Results for crystals with the wurtzite structure, formation energy and lattice parameter a

The table below gives the formation energy and lattice parameter a of 9 crystals with the wurtzite structure, all calculated with PBE+D3(BJ) in CP2K.

| crystal | formation energy (eV/atom) | a (Å) |
|---|---|---|
| InSb | -0.05 | 4.63 |
| BP | -0.50 | 3.17 |
| InN | 0.00 | 3.57 |
| InAs | -0.17 | 4.32 |
| CdSe | -0.55 | 4.34 |
| AlN | -1.55 | 3.11 |
| ZnO | -1.43 | 3.26 |
| MgO | -2.59 | 3.33 |
| GeSn | 0.06 | 4.35 |

On the whole, the lattice parameter a is larger where the formation energy is higher. Compare BP with MgO: formation energy -0.50 eV/atom against -2.59 eV/atom, lattice parameter a 3.17 Å against 3.33 Å. The formation energy of BP is higher, and still its lattice parameter a is smaller.

Of the crystals in the table, InSb has the largest lattice parameter a, 4.63 Å, and AlN the smallest lattice parameter a, 3.11 Å. The 3 crystals that contain indium have a mean lattice parameter a of 4.17 Å. For the others the mean is 3.59 Å.